Below are calculated values of the band gaps for 6 crystals of space group Pmm2 that contain selenium, obtained with LDA in VASP. All structures were relaxed with r2SCAN before these calculations. The mean atomic mass needs no calculation, as it follows from the formula alone.

| crystal | mean atomic mass (u) | band gap (eV) |
|---|---|---|
| Hg8Te7Se | 161 | 0.00 |
| Zn8Te7Se | 93 | 0.84 |
| MgCdSeS | 62 | 1.42 |
| Mg8Te7Se | 73 | 2.02 |
| BeCdSeS | 58 | 1.37 |
| Cd8Te7Se | 117 | 0.33 |

On the whole, crystals with a larger band gap tend to have a lower mean atomic mass, although the trend is not without exceptions. Mg8Te7Se and BeCdSeS run against this tendency. Although the band gap of Mg8Te7Se is larger, 2.02 eV as against 1.37 eV, its mean atomic mass (73 u) is higher than that of BeCdSeS (58 u). Replacing one element by its heavier group neighbours lowers the band gap at each step: Zn8Te7Se 0.84 eV, Cd8Te7Se 0.33 eV, Hg8Te7Se 0.00 eV.